# Values of density of states near the Fermi level, density and lattice parameter a calculated for crystals of space group P3m1 that contain nitrogen

For 8 crystals of space group P3m1 that contain nitrogen, the density of states near the Fermi level, density and lattice parameter a given below were calculated with r2SCAN in the unnamed code.

| crystal | DOS within 0.2 eV of the Fermi level (states/eV per atom) | density (g/cm³) | a (Å) |
|---|---|---|---|
| Al4PN3 | 0.0 | 3.0 | 3.27 |
| B4PN3 | 0.0 | 3.3 | 2.71 |
| In4PN3 | 0.1 | 6.2 | 3.68 |
| HfNbAlN3 | 0.2 | 9.1 | 3.07 |
| NbMo3CN3 | 0.3 | 8.8 | 2.89 |
| ZrHfNbN3 | 0.3 | 9.8 | 3.19 |
| ZrMo3CN3 | 0.4 | 8.4 | 2.92 |
| HfTiNbN3 | 0.4 | 9.4 | 3.11 |

Between the density of states near the Fermi level and the lattice parameter a of these crystals there is no clear connection. The lattice parameter a ranges from 2.71 Å for B4PN3 to 3.68 Å for In4PN3.

Whether every crystal listed here can actually be made is not settled by such calculations, and some are known only on paper.